Using GPAW and PBE, I worked out the maximum atomic spin moment, formation energy and volume per atom of 15 crystals that contain oxygen. The results are gathered in the table.

\begin{tabular}{lrrrr}
\hline
crystal & structure & max. spin moment of an atom (μB) & formation energy (eV/atom) & volume per atom (Å³) \\
\hline
MnFeO3 & R-3 & 3.5 & -1.4610 & 10.0 \\
MnSnO3 & R-3 & 4.3 & -1.4799 & 12.4 \\
CaCo2O4 & C2/c & 1.6 & -1.4899 & 11.1 \\
Mg2CuO3 & Immm & 0.6 & -1.8848 & 9.7 \\
LaCoSO2 & Pmm2 & 0.4 & -1.7359 & 15.2 \\
Hf2MnZnO6 & R3 & 4.4 & -2.5285 & 12.2 \\
MgTi2CoO6 & R3 & 2.5 & -2.4962 & 10.5 \\
FeNiO3 & R-3 & 1.3 & -1.0099 & 9.2 \\
SrCaRu2O6 & I-42m & 1.3 & -1.7669 & 12.0 \\
NbRuPb2O6 & P4/mmm & 0.8 & -1.5416 & 13.1 \\
BaSr2Ru3O9 & P4/mmm & 1.4 & -1.7422 & 12.7 \\
TiAlO3 & R3c & 0.8 & -2.7801 & 9.8 \\
Sr2MnFeO6 & Fm-3m & 3.1 & -2.0642 & 11.6 \\
VPbO3 & cubic perovskite & 0.6 & -1.8170 & 11.9 \\
TaRuGePbO6 & F-43m & 0.8 & -1.4331 & 12.7 \\
\hline
\end{tabular}

Hf2MnZnO6 has the largest maximum atomic spin moment here (4.4 μB), while LaCoSO2 sits at the other end with 0.4 μB. In this table I find no clear connection between the maximum atomic spin moment and the volume per atom. Averaging the maximum atomic spin moment gives 3.8 μB for the 4 crystals that contain manganese and 1.1 μB for all the others. I should add that calculations of this kind say nothing about whether every one of these crystals can be made. Some exist only on paper.